Computed electron affinity, minimum direct gap, ionisation energy and mean nearest-neighbour distance of films with (100) faces that contain oxygen

For 15 films with (100) faces that contain oxygen we calculated the electron affinity, minimum direct gap, ionisation energy and mean nearest-neighbour distance with PBEsol in VASP 6.6.1, and the table collects the results.

| crystal | crystal structure | film | electron affinity (eV) | minimum direct gap (eV) | ionisation energy (eV) | mean nearest-neighbour distance (Å) |
|---|---|---|---|---|---|---|
| RbO(100) | Immm | 8.3 Å | 0.933 | 0.98 | 1.918 | 2.105 |
| BaSrO4(100) | Pmn2_1 | 10.1 Å | 1.004 | 2.55 | 3.393 | 1.847 |
| HfO2(100) | – | 7 Å, O at the surface | 2.094 | 3.79 | 5.819 | 1.998 |
| Bi2O3(100) | P2_1/c | 10.8 Å | 2.145 | 2.55 | 4.464 | 2.166 |
| MgPbO2(100) | P4/nmm | 6.0 Å | 3.143 | 1.58 | 4.690 | 2.120 |
| Mg3ZnSn2O6(100) | – | 13 Å, Sn at the surface | 3.320 | 2.27 | 5.032 | 2.087 |
| HfTiO4(100) | C2/m | 10.1 Å | 3.715 | 2.56 | 6.000 | 1.939 |
| BaSrTiSnO6(100) | I-4 | 8.5 Å | 3.757 | 2.41 | 6.054 | 2.050 |
| ScTaO4(100) | I-4m2 | 5.9 Å | 4.091 | 2.44 | 6.343 | 1.931 |
| BSbO4(100) | I-4 | 12.0 Å | 4.308 | 2.36 | 6.602 | 1.532 |
| NbAlO4(100) | C2/m | 11.6 Å | 4.388 | 3.39 | 7.720 | 1.861 |
| TiGeO4(100) | I-4m2 | 3.7 Å | 4.691 | 3.86 | 8.181 | 1.827 |
| ZnSiO3(100) | C2/m | 11.8 Å | 4.912 | 1.51 | 6.423 | 1.812 |
| TiO2(100) | rutile | 11.5 Å | 5.590 | 2.06 | 7.648 | 1.876 |
| SnO2(100) | P4_2/mnm | 9.5 Å | 6.515 | 1.56 | 8.076 | 2.039 |

If you scan the ionisation energy column, the top value belongs to TiGeO4(100) with 8.181 eV and the bottom value to RbO(100) with 1.918 eV. In general, a larger electron affinity comes with a higher ionisation energy in this table, with some exceptions. MgPbO2(100) and HfO2(100) go against the trend. MgPbO2(100) has the larger electron affinity of the two (3.143 eV versus 2.094 eV), but its ionisation energy of 4.690 eV is lower than the 5.819 eV we get for HfO2(100).